### Crystals of four elements: Young's modulus, effective electron mass and band gap

Calculated values of Young's modulus, effective electron mass and band gap for 7 crystals of four elements are collected in the table. The calculations used revPBE+D3(BJ) in CP2K.

```
crystal      structure  Young's modulus (GPa)  electron mass (mₑ)  band gap (eV)
SrHgPBr           Pmm2                  27.42                0.30           0.35
Zn2Cd3SeS4         R3m                  48.00                0.13           0.72
SiGeSn2O8         P2/m                 179.56                0.20           1.10
Mg2GeSnO6           R3                 221.42                0.30           3.01
Cs2Li2Br3Cl       P4mm                  18.19                0.38           4.48
CsLiBrCl        P4/nmm                  19.46                0.40           4.50
Cs2Li2BrCl3      P-4m2                  19.91                0.41           4.96
```

With 221.42 GPa, Mg2GeSnO6 has the highest Young's modulus in the table, while Cs2Li2Br3Cl has the lowest, 18.19 GPa. As a rule, a larger effective electron mass goes with a lower Young's modulus in this table. Mg2GeSnO6 runs against this: its effective electron mass is larger than that of Zn2Cd3SeS4 (0.30 mₑ against 0.13 mₑ), yet its Young's modulus, 221.42 GPa, is higher than the 48.00 GPa of Zn2Cd3SeS4. The 4 crystals that contain bromine have a mean Young's modulus of 21.25 GPa, the others one of 149.66 GPa.